## Table of formation energy, Debye temperature and elastic constant C11 for crystals that contain niobium

The formation energy, Debye temperature and elastic constant C11 shown here for 9 crystals that contain niobium come from PET-MAD-S 1.6 calculations run in UPET.

```
crystal	structure	formation energy (eV/atom)	elastic Debye temperature (K)	C11 (GPa)
Sc2TaNbN4	P-6m2	-1.9068	713.8	501.91
Nb6AlAs	Pm-3	-0.3561	366.5	239.45
NbZn2	cubic Laves	-0.2547	401.0	276.96
TiNbPtRu	P4mm	-0.6394	296.3	247.31
Nb5MoAs3C3	P3m1	-0.4977	471.2	305.10
NbN	rock salt	-1.1294	456.6	560.56
Nb6CN2	P312	-0.9148	444.8	317.82
TiNbCN	P4/mmm	-1.2732	749.1	450.97
TaNb7	I4/mmm	-0.0029	153.2	124.87
```

On the whole, a higher elastic constant C11 goes along with a lower formation energy in this table. Compare NbZn2 with Nb6AlAs. Although the elastic constant C11 of NbZn2 is higher (276.96 GPa against 239.45 GPa), its formation energy is higher, at −0.2547 eV/atom against −0.3561 eV/atom. The formation energy ranges from −1.9068 eV/atom for Sc2TaNbN4 up to −0.0029 eV/atom for TaNb7. On average, the formation energy is −1.3060 eV/atom for the 4 crystals that contain nitrogen and −0.3502 eV/atom for the rest.